### Point defects in crystals that contain molybdenum: distance to the site's neighbours and change in volume per atom

The entries in the table are the distance to the site's neighbours and change in volume per atom of 18 point defects in crystals that contain molybdenum, computed with rev-vdW-DF2 in VASP 6.6.1.

| crystal | crystal structure | defect | mean distance to neighbours (Å) | change in volume (%) |
|---|---|---|---|---|
| MoTeSe | P-6m2 | In-doped, cell of 24 atoms | 2.96 | 3.917 |
| WMoTe3S | P3m1 | Cl-doped, +2.4% biaxial strain in the (0001) plane, cell of 24 atoms | 2.58 | 0.432 |
| MoPI | P6_3mc | Te-doped, cell of 24 atoms | 2.75 | -0.148 |
| MoSeS | P-3m1 | 25% Sb | 2.87 | 1.875 |
| TaMoS4 | P-6m2 | 25% As | 2.79 | 0.578 |
| MoS2 | P6_3/mmc | Cr-doped, cell of 24 atoms | 2.33 | -1.179 |
| Mo2Te3Se | Pmm2 | 25% Bi | 3.00 | 9.985 |
| WMoTeS3 | P3m1 | As-doped, cell of 24 atoms | 2.56 | -0.174 |
| WMo3S8 | Pmm2 | Se-doped, cell of 24 atoms | 2.53 | 1.039 |
| MoTeS | P3m1 | 8.33% V | 2.52 | -0.150 |
| WMoTe4 | P-6m2 | Se-doped, cell of 24 atoms | 2.56 | -1.152 |
| WMo2Te6 | P3m1 | Fe-doped, cell of 36 atoms | 2.65 | -0.252 |
| W2Mo2Te5Se3 | P3m1 | 16.7% V | 2.53 | -0.683 |
| TaMoTe2Se2 | P-6m2 | 12.5% P | 2.46 | -1.351 |
| WMoTe2Se2 | P3m1 | S-doped, cell of 36 atoms | 2.43 | -0.514 |
| MoTe2 | P6_3/mmc | 25% I | 2.86 | 1.701 |
| TiMoTe2S2 | P-6m2 | 11.1% Bi | 2.75 | 3.275 |
| WMoTe2S2 | P-6m2 | As-doped, cell of 24 atoms | 2.58 | -0.260 |

Of the crystals listed, Mo2Te3Se with 25% Bi has the largest distance to the site's neighbours, 3.00 Å, and Cr-doped MoS2 the smallest, 2.33 Å. If the crystals are compared in pairs, the one with the larger change in volume per atom mostly has the larger distance to the site's neighbours too. Se-doped WMo3S8 and Fe-doped WMo2Te6 show that the rule can fail. The change in volume per atom is larger for Se-doped WMo3S8 (1.039 %) than for Fe-doped WMo2Te6 (-0.252 %), whereas the distance to the site's neighbours is smaller for Se-doped WMo3S8 (2.53 Å) than for Fe-doped WMo2Te6 (2.65 Å). If we separate the 8 crystals that contain tungsten from the others, their mean distance to the site's neighbours is 2.55 Å against 2.73 Å.